The following table covers 8 point defects in crystals that contain ruthenium. It shows their calculated maximum atomic spin moment and change in volume per atom, obtained with PBE in the unnamed code.

<table>
<tr><th>crystal</th><th>crystal structure</th><th>defect</th><th>max. spin moment of an atom (μB)</th><th>change in volume (%)</th></tr>
<tr><td>FeRuBi2O6</td><td>R3</td><td>Co-doped, cell of 40 atoms</td><td>3.467</td><td>0.7</td></tr>
<tr><td>Pd3Ru3Re2</td><td>C2/m</td><td>Fe-doped, cell of 32 atoms</td><td>2.523</td><td>-0.4</td></tr>
<tr><td>PtRu11</td><td>Pmm2</td><td>4.55% Fe</td><td>2.157</td><td>-0.6</td></tr>
<tr><td>CoIrRu2</td><td>P3m1</td><td>16.7% Au</td><td>1.794</td><td>2.6</td></tr>
<tr><td>Sr2HfRuO6</td><td>C2/m</td><td>La-doped, cell of 40 atoms</td><td>0.976</td><td>0.1</td></tr>
<tr><td>Al7Ni6Ru</td><td>P4/mmm</td><td>8.33% Fe</td><td>0.930</td><td>-0.1</td></tr>
<tr><td>RuS2</td><td>Pnnm</td><td>Co-doped, cell of 24 atoms</td><td>0.833</td><td>-0.8</td></tr>
<tr><td>BaSrRu2O6</td><td>Amm2</td><td>Cl-doped, cell of 30 atoms</td><td>0.598</td><td>4.3</td></tr>
</table>

Put the change in volume per atom column next to the maximum atomic spin moment column and no pattern appears. In this set there is no clear link between them. Of all the crystals here, Co-doped FeRuBi2O6 has the largest maximum atomic spin moment, with 3.467 μB. The smallest maximum atomic spin moment is found for Cl-doped BaSrRu2O6, with 0.598 μB.